### The net spin moment per atom and density of states near the Fermi level of crystals that contain ruthenium

The table lists the net spin moment per atom and density of states near the Fermi level of 11 crystals that contain ruthenium. All values were calculated with optB88-vdW in SIESTA 5.4.2. Structure relaxation was done separately, with PBE.

| crystal | structure | net moment per atom (μB) | DOS within 0.2 eV of the Fermi level (states/eV per atom) |
|---|---|---|---|
| Ru6GePb | P-6m2 | 0.038 | 1.9 |
| AlCoRuSn | P4mm | 0.085 | 0.4 |
| Zr2CoNi2RuSi4 | C222 | 0.050 | 0.5 |
| Sr2NbRuO6 | I4/m | 0.093 | 0.4 |
| RuOs | Cmmm | 0.445 | 1.5 |
| Ba2TaRuO6 | Fm-3m | 0.100 | 0.4 |
| NiRu | Cmmm | 0.001 | 1.8 |
| FeRu | Cmmm | 1.625 | 1.3 |
| CoRu | Cmmm | 1.135 | 1.7 |
| CoRu3Si4 | Pm | 0.050 | 0.6 |
| MnRu | Cmmm | 1.523 | 1.4 |

Compare the net spin moment per atom with the density of states near the Fermi level. No clear pattern connects the two in this table.